The table below lists the degree of spin polarisation near the Fermi level and density of states near the Fermi level of 8 crystals that contain iron, as calculated with AM05 in Quantum ESPRESSO. Prior to these calculations, all structures were relaxed with PBE. The mean atomic mass in the table is not a result of the calculations but follows from the formula.

```
crystal      structure  degree of spin polarisation (%)  DOS within 0.2 eV of the Fermi level (states/eV per atom)  mean atomic mass (u)
MnFePt6         P4/mmm                             2.62                                                       0.84                160.16
Fe2Pd3Pt2       I4/mmm                            22.86                                                       1.32                117.30
Fe2CoNi2Pt3       Pmm2                            47.60                                                       0.72                109.16
FeSb         NiAs type                            45.08                                                       1.01                 88.80
Mn3GaFe3Bi       P-6m2                            11.37                                                       0.93                 76.38
Fe2CoPd         P4/mmm                            60.20                                                       0.75                 69.26
BiFeO3             R3c                            57.11                                                       0.56                 62.56
LiScFe2O4       P4/mmm                            57.72                                                       0.43                 28.45
```

Fe2CoPd is found to have the highest degree of spin polarisation near the Fermi level in the table (60.20 %), while MnFePt6 has the lowest (2.62 %). As a rule, the crystals with the higher degree of spin polarisation near the Fermi level are those with the lower mean atomic mass. Fe2CoNi2Pt3 and Mn3GaFe3Bi run against this tendency. Although Fe2CoNi2Pt3 has the higher degree of spin polarisation near the Fermi level (47.60 %, compared with 11.37 % for Mn3GaFe3Bi), its mean atomic mass of 109.16 u is higher than the 76.38 u of Mn3GaFe3Bi. The 3 crystals that contain platinum have a mean degree of spin polarisation near the Fermi level of 24.36 %, the others one of 46.30 %.